Values of maximum atomic spin moment and degree of spin polarisation near the Fermi level in crystals that contain strontium

The maximum atomic spin moment and degree of spin polarisation near the Fermi level in this table rest on calculations with r2SCAN in VASP and cover 8 crystals that contain strontium. The geometries rest on a prior relaxation with PBEsol, a different method from the one used for the values.

| crystal | max. spin moment of an atom (μB) | degree of spin polarisation (%) |
|---|---|---|
| SrCaTaRuO6 (F-43m) | 0.8 | 100 |
| Sr2CoAg (P4/mmm) | 1.6 | 40 |
| SrCoO3 (cubic perovskite) | 2.1 | 70 |
| SrMnSi (P4/nmm) | 2.5 | 32 |
| Sr2FeCuO6 (Fm-3m) | 2.7 | 45 |
| Sr2CaFeO4 (Pmmm) | 3.5 | 36 |
| SrLiMnAs2 (I-4m2) | 3.9 | 93 |
| SrMnAuAs2 (I-4m2) | 4.0 | 58 |

At 100 %, the degree of spin polarisation near the Fermi level of SrCaTaRuO6 is the highest in the table. The lowest degree of spin polarisation near the Fermi level belongs to SrMnSi, with 32 %. The table reveals no clear link between the maximum atomic spin moment and the degree of spin polarisation near the Fermi level.